## Calculated mean nearest-neighbour distance and surface energy of films with (11-20) faces that contain carbon

We report here the mean nearest-neighbour distance and surface energy of 8 films with (11-20) faces that contain carbon. Each value comes from a PET-OMAD-S calculation run in UPET 0.3.1.

| crystal | crystal structure | film | mean nearest-neighbour distance (Å) | surface energy (J/m²) |
|---|---|---|---|---|
| HfWCN(11-20) | P3m1 | 4.5 Å | 2.07 | 2.85 |
| HfTaC2(11-20) | R-3m | 4.8 Å | 2.17 | 3.84 |
| Ta2CN(11-20) | P3m1 | 4.8 Å | 2.00 | 1.75 |
| ZrTiC2(11-20) | R-3m | 4.8 Å | 2.14 | 3.63 |
| ZnGeSeC(11-20) | R3m | 3.5 Å | 2.00 | 0.51 |
| Ti4HgPbC2(11-20) | P-6m2 | 6.3 Å | 2.25 | 2.08 |
| Zr2Ti2C3N(11-20) | R-3m | 7.9 Å | 2.12 | 3.21 |
| Si3GeSnC3(11-20) | P3m1 | 6.8 Å | 1.93 | 1.09 |

There is a general tendency for the mean nearest-neighbour distance to be larger in crystals whose surface energy is higher. Not every pair follows the rule. For ZrTiC2(11-20) the surface energy is 3.63 J/m² and for Ti4HgPbC2(11-20) it is 2.08 J/m², yet the mean nearest-neighbour distance of ZrTiC2(11-20) (2.14 Å) is smaller than that of Ti4HgPbC2(11-20) (2.25 Å). The largest mean nearest-neighbour distance in the table belongs to Ti4HgPbC2(11-20), at 2.25 Å, and the smallest to Si3GeSnC3(11-20), at 1.93 Å.